Below are calculated mean nearest-neighbour distance, elastic constant C11, elastic constant C12 and elastic constant C44 for 12 crystals of three elements. The method throughout is SevenNet-l3i5, and the code is SevenNet 0.13.0.

```
crystal   structure  mean nearest-neighbour distance (Å)  C11 (GPa)  C12 (GPa)  C44 (GPa)
In3SbAs2       P3m1                                 2.71         68      31.89      15.58
CaZn2Ga2     P4/nmm                                 2.67         74      44.42      13.46
Fe3SnPb        R-3m                                 2.64        153      82.49      23.38
Ir8Si7Ge         R3                                 2.50        299     228.80      32.98
CoNiRu         I4mm                                 2.50        382     111.66     157.85
NiPdGe     P6_3/mmc                                 2.50        248     169.72      30.10
Nb2Co9Mo        R3m                                 2.48        308     194.46      52.47
Al5As2P3        R3m                                 2.40        140      57.23      31.89
VMnN2          R-3m                                 2.05        434     257.94     105.11
AlFe3C        Pm-3m                                 2.03        382     109.02      58.58
TiAlN2        P-4m2                                 1.94        319     111.77      80.75
HfGeO4     I4_1/amd                                 1.82        360      77.91      83.86
```

The largest mean nearest-neighbour distance belongs to In3SbAs2, with 2.71 Å, and the smallest mean nearest-neighbour distance to HfGeO4, with 1.82 Å. The elastic constant C44 and the mean nearest-neighbour distance mostly move in opposite directions here, with a few crystals out of step. An exception to watch for is CoNiRu. Its elastic constant C44 of 157.85 GPa is above the 58.58 GPa of AlFe3C, and still its mean nearest-neighbour distance (2.50 Å) is larger than that of AlFe3C (2.03 Å). A further exception comes from comparing VMnN2 with TiAlN2. For elastic constant C44, VMnN2 reaches 105.11 GPa and TiAlN2 reaches 80.75 GPa, so the elastic constant C44 of VMnN2 is higher. Even so, the mean nearest-neighbour distance of VMnN2 (2.05 Å) is larger than that of TiAlN2 (1.94 Å).